Results for films with (100) faces: electron affinity and minimum direct gap

We calculated the electron affinity and minimum direct gap of 8 films with (100) faces with PBEsol, using SIESTA. The results are collected in the table. All calculations started from structures that had been relaxed with r2SCAN.

```
crystal,crystal structure,film,electron affinity (eV),minimum direct gap (eV)
ZrSeO(100),P4/nmm,9.1 Å,4.153,1.1
CdBiS2Br(100),C2/m,19.9 Å,4.137,0.8
Mg4ZnO5(100),C2/m,4.3 Å,3.624,0.6
Pb2SeS(100),P4/nmm,8.6 Å,3.347,1.2
Ca3H2I4(100),I4/mmm,17.9 Å,3.321,2.6
Si2Ge3Sn(100),Pmn2_1,"4.0 Å, H-capped",2.826,2.1
Sc2O3(100),C2/m,22.5 Å,2.764,3.7
CaSO4(100),Cmcm,10.5 Å,1.397,6.0
```

The minimum direct gap and the electron affinity mostly moved in opposite directions: where the minimum direct gap was larger, the electron affinity was usually smaller. An exception to this was found in ZrSeO(100) compared with Mg4ZnO5(100): 1.1 eV against 0.6 eV for the minimum direct gap, which is larger for ZrSeO(100), but 4.153 eV against 3.624 eV for the electron affinity, which is larger for ZrSeO(100). CaSO4(100) came out with the largest minimum direct gap, 6.0 eV, while Mg4ZnO5(100) had the smallest minimum direct gap, 0.6 eV.